Each of the 8 crystals with the bcc structure in this table has its density, volume per atom, density of states near the Fermi level and Fermi velocity from an optB86b-vdW calculation run in VASP 6.6.1.

| crystal | density (g/cm³) | volume per atom (Å³) | DOS within 0.2 eV of the Fermi level (states/eV per atom) | mean Fermi velocity (×10⁵ m/s) |
|---|---|---|---|---|
| Ba | 3.907 | 58.4 | 1.2 | 4.025 |
| Pb | 11.186 | 30.8 | 0.6 | 12.987 |
| Au | 18.689 | 17.5 | 0.3 | 13.928 |
| Mo | 10.239 | 15.6 | 0.6 | 7.832 |
| Pd | 11.768 | 15.0 | 1.3 | 4.749 |
| Fe | 8.414 | 11.0 | 1.0 | 4.074 |
| Co | 9.124 | 10.7 | 1.5 | 3.097 |
| Ni | 9.110 | 10.7 | 1.6 | 2.708 |

Sorting the table by density of states near the Fermi level reveals a broad trend: crystals with a higher density of states near the Fermi level mostly have a smaller volume per atom. The rule does not hold for every pair. Ba has a higher density of states near the Fermi level than Mo (1.2 states/eV per atom against 0.6 states/eV per atom), yet a larger volume per atom (58.4 Å³ against 15.6 Å³).